# Computed mean nearest-neighbour distance, surface energy, density of states near the Fermi level and work function: films that contain zirconium

Listed below are 9 films that contain zirconium together with their mean nearest-neighbour distance, surface energy, density of states near the Fermi level and work function. All values were calculated with PBEsol using Quantum ESPRESSO.

```
crystal          crystal structure    film  mean nearest-neighbour distance (Å)  surface energy (J/m²)  DOS within 0.2 eV of the Fermi level (states/eV per atom)  work function (eV)
ZrTiN2(11-20)                 R-3m   9.3 Å                                2.084                   2.79                                                      0.371                 2.8
Zr2NbN3(10-10)               P-3m1   8.3 Å                                2.115                   2.74                                                      0.556                 3.8
Zr2HfCN2(10-10)              P-3m1   8.4 Å                                2.137                   2.96                                                      0.341                 3.7
Zr3HfN4(11-20)               P-6m2   7.9 Å                                2.161                   2.82                                                      0.584                 3.8
Zr3Hf2C2N3(010)               Immm   6.8 Å                                2.223                   1.72                                                      0.242                 2.7
Zr6CN5(010)                   Cmmm  20.6 Å                                2.247                   1.46                                                      0.281                 2.4
ZrTa2(100)                  I4/mmm   5.0 Å                                2.756                   2.17                                                      1.064                 3.6
CsZrBr3(10-10)            P6_3/mmc  13.8 Å                                2.927                   0.10                                                      0.504                 2.7
Zr3Hf(11-20)                 P-6m2   4.8 Å                                2.975                   1.86                                                      1.577                 3.4
```

- For ZrTiN2(11-20) and Zr3HfN4(11-20), almost equal values of surface energy are found, 2.79 J/m² and 2.82 J/m², while the work function differs clearly: 2.8 eV against 3.8 eV.
- A tendency can be seen for the work function to be larger in crystals whose surface energy is higher.
- An exception is found for ZrTiN2(11-20) and ZrTa2(100): the surface energy of ZrTiN2(11-20) is higher (2.79 J/m² against 2.17 J/m²), yet its work function is smaller (2.8 eV against 3.6 eV).